# Maximum atomic spin moment and maximum gap near the Fermi level of point defects in crystals that contain oxygen

Ran 9 point defects in crystals that contain oxygen in FLEUR with PBEsol. The table lists the resulting maximum atomic spin moment and maximum gap near the Fermi level. Note on geometry. Relaxed earlier with r2SCAN, a different method.

| crystal | crystal structure | defect | max. spin moment of an atom (μB) | max. gap near the Fermi level (eV) |
|---|---|---|---|---|
| Sr2ZrSnO6 | I4/m | 8.33% N | 0.531 | 3.1 |
| Ba2NbGaO6 | P4/mmm | Nb vacancy, cell of 39 atoms | 0.443 | 2.3 |
| Y2O3 | P-3m1 | 16.7% N | 0.699 | 3.2 |
| Mg3ZnO4 | Cmmm | Zn vacancy, cell of 31 atoms | 0.197 | 3.6 |
| YAlO3 | R32 | 16.7% N | 0.524 | 2.7 |
| SrO | rock salt | Sr vacancy, cell of 31 atoms | 0.238 | 3.4 |
| In2CdO4 | spinel | Cd vacancy, cell of 27 atoms | 0.408 | 0.9 |
| ZnGa2O4 | spinel | Ga vacancy, cell of 27 atoms | 0.366 | 2.0 |
| La3ScO6 | Amm2 | 16.7% F | 0.118 | 3.0 |

In this table, maximum atomic spin moment does not track maximum gap near the Fermi level in any visible way. Maximum atomic spin moment runs from 0.118 μB for La3ScO6 with 16.7% F up to 0.699 μB for Y2O3 with 16.7% N.